Calculated maximum shift of a host atom, outward shift of the neighbours and defect formation energy of palladium vacancies

The following table gives maximum shift of a host atom, outward shift of the neighbours and defect formation energy for 10 palladium vacancies. The values were obtained from PET-OMat-S calculations performed with UPET.

```
crystal     crystal structure                                                                  defect  max. shift of a host atom (Å)  mean outward shift of neighbours (Å)  defect formation energy (eV)
Ti2PdIrSi4                 Pm                                            Pd vacancy, cell of 31 atoms                            0.6                                −0.158                          1.71
PdSi                     Pnma                                            Pd vacancy, cell of 31 atoms                            0.2                                −0.086                          0.98
Fe3Pd              Cu3Au type                                            Pd vacancy, cell of 31 atoms                            0.1                                −0.076                          2.01
CoNi9Pd2               P4/mmm                                            Pd vacancy, cell of 47 atoms                            0.1                                −0.075                          1.60
Cu2AgPd                P4/mmm                                            Pd vacancy, cell of 31 atoms                            0.1                                −0.039                          1.62
Au2Pd                  I4/mmm                                            Pd vacancy, cell of 26 atoms                            0.1                                −0.038                          0.62
MgPd3              Cu3Au type                                            Pd vacancy, cell of 31 atoms                            0.0                                −0.035                          1.27
AuPd3Sn2                P-3m1                             Pd vacancy (14-fold site), cell of 35 atoms                            0.2                                −0.029                          0.72
CdPd5Se                P4/mmm                             Pd vacancy (12-fold site), cell of 27 atoms                            0.1                                −0.019                          1.13
K2PdCl4                P4/mmm  Pd vacancy, +0.75% biaxial strain in the (001) plane, cell of 27 atoms                            0.2                                 0.190                          3.21
```

For these crystals, defect formation energy and maximum shift of a host atom vary largely independently of one another.

All defects are neutral, and their energies refer to atoms exchanged with the pure elements.